# Comparing formation energy, density of states near the Fermi level and volume per atom across crystals of three elements

This table gives calculated formation energy, density of states near the Fermi level and volume per atom for 13 crystals of three elements. All values come from LDA calculations that we run in VASP.

| crystal | formation energy (eV/atom) | DOS within 0.2 eV of the Fermi level (states/eV per atom) | volume per atom (Å³) |
|---|---|---|---|
| GaAlSb2 (R-3m) | 0.0201 | 0.53 | 22.77 |
| ZnInGe (half-Heusler) | 0.2001 | 0.50 | 21.34 |
| NaMg2Zn2 (I4/mmm) | 0.1433 | 0.40 | 20.55 |
| PdPTe (Cm) | -0.2071 | 0.43 | 19.20 |
| Mg3Cu3P4 (P-43m) | -0.2313 | 0.46 | 17.02 |
| MgCuAg (Imma) | -0.1062 | 0.38 | 15.69 |
| AlNi2Bi (Pmn2_1) | -0.2289 | 0.53 | 14.98 |
| V6SnPb (Pm-3) | 0.0540 | 1.60 | 14.64 |
| TiMo2Si6 (C222) | -0.5972 | 0.39 | 13.24 |
| AlFe2Mo (Heusler) | -0.3029 | 0.94 | 11.82 |
| ZrTa3C4 (Pmmm) | -0.7486 | 0.32 | 11.19 |
| Zr2Nb3N5 (P-6m2) | -1.6468 | 0.36 | 10.98 |
| GaMoO4 (Cmmm) | -2.2842 | 0.24 | 10.19 |

The volume per atom ranges from 10.19 Å³ for GaMoO4 up to 22.77 Å³ for GaAlSb2. As a rule, the table shows a larger volume per atom for crystals whose formation energy is higher. V6SnPb does not follow this trend. Its formation energy is higher than that of PdPTe (0.0540 eV/atom against -0.2071 eV/atom), but its volume per atom is smaller (14.64 Å³ against 19.20 Å³). NaMg2Zn2 and GaAlSb2 also break the trend. The formation energy of NaMg2Zn2 is higher (0.1433 eV/atom versus 0.0201 eV/atom), yet NaMg2Zn2 has a smaller volume per atom, 20.55 Å³ against 22.77 Å³. Taking the 3 crystals that contain molybdenum as one group, we obtain a mean volume per atom of 11.75 Å³. The other crystals give 16.84 Å³.